# Maximum zone-centre phonon frequency without LO shift, minimum optical phonon frequency and formation energy for a set of crystals that contain hafnium

For 13 crystals that contain hafnium, maximum zone-centre phonon frequency without LO shift, minimum optical phonon frequency and formation energy were calculated with PET-MAD-S 1.6 using UPET 0.3.1. The results are given below.

<table>
<tr><th>crystal</th><th>max. phonon at Γ, no LO shift (cm⁻¹)</th><th>min. optical phonon at Γ (cm⁻¹)</th><th>formation energy (eV/atom)</th></tr>
<tr><td>ScHfN2 (P4/nmm)</td><td>529</td><td>110.21</td><td>−2.1220</td></tr>
<tr><td>Zr3Hf3CN5 (P2/m)</td><td>593</td><td>104.69</td><td>−1.8463</td></tr>
<tr><td>Hf2TaC3 (P-3m1)</td><td>630</td><td>93.89</td><td>−1.0159</td></tr>
<tr><td>HfTa2N3 (P-3m1)</td><td>557</td><td>91.82</td><td>−1.3147</td></tr>
<tr><td>ZrHfN2 (P6_3/mmc)</td><td>602</td><td>85.89</td><td>−2.0000</td></tr>
<tr><td>ZrHf2WC4 (C2/m)</td><td>670</td><td>80.67</td><td>−0.8260</td></tr>
<tr><td>Zr2HfN3 (P-3m1)</td><td>501</td><td>74.18</td><td>−1.9637</td></tr>
<tr><td>HfRuWC (P-6m2)</td><td>616</td><td>38.49</td><td>−0.3034</td></tr>
<tr><td>SrHfCu2Sb4 (P4mm)</td><td>183</td><td>11.92</td><td>−0.4340</td></tr>
<tr><td>HfPN3 (Amm2)</td><td>1094</td><td>−41.43</td><td>−1.0771</td></tr>
<tr><td>Zr2HfGeS8 (C222)</td><td>426</td><td>−85.80</td><td>−1.2642</td></tr>
<tr><td>HfMo4CN4 (Imm2)</td><td>665</td><td>−99.32</td><td>−0.5646</td></tr>
<tr><td>HfPb3F10 (Pmmm)</td><td>523</td><td>−110.37</td><td>−3.0598</td></tr>
</table>

In this table, minimum optical phonon frequency and formation energy appear unrelated. The minimum optical phonon frequency ranges from −110.37 cm⁻¹ for HfPb3F10 to 110.21 cm⁻¹ for ScHfN2. Negative entries in the phonon frequency table denote imaginary frequencies. Where one appears, the structure is not stable in the form given. These calculations do not show whether all of these crystals can be made. Some of them exist only on paper.